Results for crystals that contain oxygen: net spin moments per atom

For 16 crystals that contain oxygen we compute the net spin moments per atom with r2SCAN in VASP. The table gives the values. We take the crystal structures as relaxed with PBE+U and do not relax them again. Unlike the other columns, the mean atomic mass results from the formula alone.

| crystal | net moment per atom (μB) | mean atomic mass (u) |
|---|---|---|
| LiVGaO4 (C2/c) | 0.00 | 27.37 |
| CaFe2B2O6 (I4/mcm) | 0.00 | 24.49 |
| Sr2NiAsO6 (Fm-3m) | 0.00 | 40.48 |
| V4Ni3AgO12 (C2/m) | 0.05 | 33.99 |
| Ba3LaCr2O8 (Amm2) | 0.07 | 55.92 |
| TlNiO3 (Pnma) | 0.20 | 62.21 |
| Li5MnAg3O6 (Cc) | 0.20 | 33.95 |
| K2Mn3Si5O14 (P-1) | 0.21 | 25.31 |
| Rb2V2MnO8 (P4bm) | 0.23 | 35.06 |
| Ba2In2FeO6 (C2/m) | 0.36 | 59.65 |
| Cs3MnCuO4 (Cmcm) | 0.45 | 64.58 |
| CaMnP2O7 (P-1) | 0.46 | 24.45 |
| Zn2GaFeO5 (P6_3/mmc) | 0.56 | 37.37 |
| CrBO3 (R-3c) | 0.60 | 22.16 |
| CaV4Cr3O12 (P-1) | 0.80 | 29.59 |
| TiMn2O5 (Cmcm) | 1.00 | 29.72 |

The 3 crystals that contain nickel have a mean net spin moment per atom of 0.08 μB, and the others have one of 0.38 μB. In this table the net spin moment per atom and the mean atomic mass show no clear relation.